Table of density of states near the Fermi level and mean nearest-neighbour distance for crystals that contain germanium

The density of states near the Fermi level and mean nearest-neighbour distance in this table were calculated for 9 crystals that contain germanium with LDA. The calculations were run in VASP 6.6.1. The column for mean atomic mass needs no calculation, since it follows from the chemical formula.

```
crystal     structure  mean atomic mass (u)  DOS within 0.2 eV of the Fermi level (states/eV per atom)  mean nearest-neighbour distance (Å)
Ta2NbGe3        P-3m1                 112.1                                                       0.65                               2.5810
GeSn        NiAs type                  95.7                                                       0.51                               2.8492
ZrNiGe         P6_3mc                  74.2                                                       0.26                               2.4709
Co2SiGe        P4/mmm                  54.6                                                       0.96                               2.4209
CoNiSi2Ge2       R-3m                  53.2                                                       0.20                               2.3289
PtGe            P2_13                 133.9                                                       0.31                               2.5502
VWGe2            Pmm2                  95.0                                                       0.68                               2.5391
HfRhGe          P-62m                 118.0                                                       0.66                               2.5793
NiPtSiGe           Pm                  88.6                                                       0.26                               2.3395
```

GeSn shows the largest mean nearest-neighbour distance in the table (2.8492 Å), while the smallest belongs to CoNiSi2Ge2 (2.3289 Å). Crystals with a larger mean nearest-neighbour distance mostly also have a higher mean atomic mass.

GeSn goes against this trend. Its mean nearest-neighbour distance is larger than that of PtGe, 2.8492 Å against 2.5502 Å. Yet its mean atomic mass is lower, 95.7 u against 133.9 u. PtGe and VWGe2 have nearly the same mean nearest-neighbour distance, 2.5502 Å and 2.5391 Å, but clearly different mean atomic masses, 133.9 u and 95.0 u.